Below you find the formation energy, mean nearest-neighbour distance and density of 9 crystals that contain oxygen. None of these values were measured. They were calculated with MACE-MPA-0+D3(BJ) in MACE 0.3.16.

```
crystal      structure  formation energy (eV/atom)  mean nearest-neighbour distance (Å)  density (g/cm³)
GeC2O6            C222                       -1.10                                1.423              3.3
H2O             P4_2nm                       -1.20                                0.990              1.5
Na2TeO3           P321                       -1.66                                2.062              4.1
Si2GeSnO8         P3m1                       -2.14                                1.673              2.5
SiP2O7          P2_1/c                       -2.47                                1.550              3.5
BaNa2MgP2O8        P-3                       -2.81                                1.796              3.8
SrLi2Nb2O7        Cmcm                       -2.82                                2.021              4.6
LaTiAl2O6        I-42m                       -3.19                                1.968              5.6
Y3AlO6              Cm                       -3.51                                2.019              4.5
```

The formation energy is highest for GeC2O6. Its value is -1.10 eV/atom. The formation energy is lowest for Y3AlO6. Its value is -3.51 eV/atom. A pattern appears when we sort by formation energy. As the formation energy becomes higher, the density mostly becomes lower. Some crystals may break the pattern. Be careful with this trend. For Na2TeO3, the formation energy is -1.66 eV/atom and the density is 4.1 g/cm³. For SiP2O7, the formation energy is -2.47 eV/atom and the density is 3.5 g/cm³. Here the higher formation energy comes with a density that is higher.